# The maximum atomic spin moment and gap between filled and empty levels of point defects in crystals that contain chlorine

Each row of the table is one of 11 point defects in crystals that contain chlorine, with its maximum atomic spin moment and gap between filled and empty levels as obtained from r2SCAN calculations in VASP. The crystal structures used here were relaxed beforehand with PBE.

```
crystal     crystal structure                                                            defect  max. spin moment of an atom (μB)  gap between filled and empty levels (eV)
CsClO4                  F-43m                                      Cs vacancy, cell of 23 atoms                             0.073                                      0.00
Rb3Mn2Cl7              I4/mmm                                 Mn interstitial, cell of 25 atoms                             4.462                                      0.00
Li3BrCl2                 P3m1                                                          12.5% Se                             0.490                                      0.00
Rb2TiCl6                Fm-3m                                         W-doped, cell of 36 atoms                             1.696                                      0.00
Rb2CaSnCl6                 R3                        Rb vacancy (site 1 of 2), cell of 29 atoms                             0.319                                      0.45
Y4AsClO4                 P2/m                         Y vacancy (site 2 of 2), cell of 29 atoms                             0.205                                      0.62
BaClF                  P4/nmm                                        Te-doped, cell of 24 atoms                             0.455                                      0.66
LiCl                rock salt                                      Cl vacancy, cell of 53 atoms                             0.017                                      1.05
MgCl2                P4_2/mnm  S-doped, −1% biaxial strain in the (001) plane, cell of 24 atoms                             0.543                                      1.76
CsRbCl2O6                 R3m                        Cl vacancy (site 2 of 2), cell of 29 atoms                             0.367                                      1.80
BaMgCl2F2                  Cm                                         O-doped, cell of 24 atoms                             0.671                                      2.34
```

- The two ends of the maximum atomic spin moment column are the Mn interstitial in Rb3Mn2Cl7, whose value of 4.462 μB is the largest, and the Cl vacancy in LiCl, whose value of 0.017 μB is the smallest.
- There is no clear connection here between the gap between filled and empty levels and the maximum atomic spin moment.
- If only the 4 crystals that contain rubidium are considered, the mean maximum atomic spin moment is 1.711 μB. The remaining crystals give a mean of 0.351 μB.